Calculated effective electron mass, effective hole mass and minimum direct gap of crystals of space group P3m1 that contain oxygen

The table lists the calculated effective electron mass, effective hole mass and minimum direct gap of 7 crystals of space group P3m1 that contain oxygen, obtained with PBE in SIESTA. Prior to these calculations, the structures were relaxed with PBEsol. Mean atomic masses are taken from the formulas, not from the calculations.

| crystal | electron mass (mₑ) | hole mass (mₑ) | minimum direct gap (eV) | mean atomic mass (u) |
|---|---|---|---|---|
| HfSi2GeO8 | 0.69 | 1.742 | 4.1 | 36.3 |
| La2YScO6 | 1.31 | 2.872 | 3.7 | 50.8 |
| La2YAlO6 | 0.63 | 3.810 | 2.9 | 49.0 |
| ZrHfTiO6 | 1.75 | 0.716 | 2.1 | 46.0 |
| Zn3BeO4 | 0.25 | 0.756 | 1.5 | 33.6 |
| MgZn5O6 | 0.20 | 0.676 | 1.2 | 37.3 |
| MgZn2CdO4 | 0.18 | 0.757 | 0.6 | 41.4 |

Of all entries, ZrHfTiO6 has the largest effective electron mass and MgZn2CdO4 the smallest effective electron mass, with 1.75 mₑ and 0.18 mₑ. The crystals with a larger minimum direct gap mostly also have a larger effective electron mass. One exception is HfSi2GeO8, whose minimum direct gap (4.1 eV) is larger than that of ZrHfTiO6 (2.1 eV) while its effective electron mass (0.69 mₑ) is smaller than that of ZrHfTiO6 (1.75 mₑ). Crystals that contain zinc (3 in the table) average 0.21 mₑ in effective electron mass, the others 1.09 mₑ.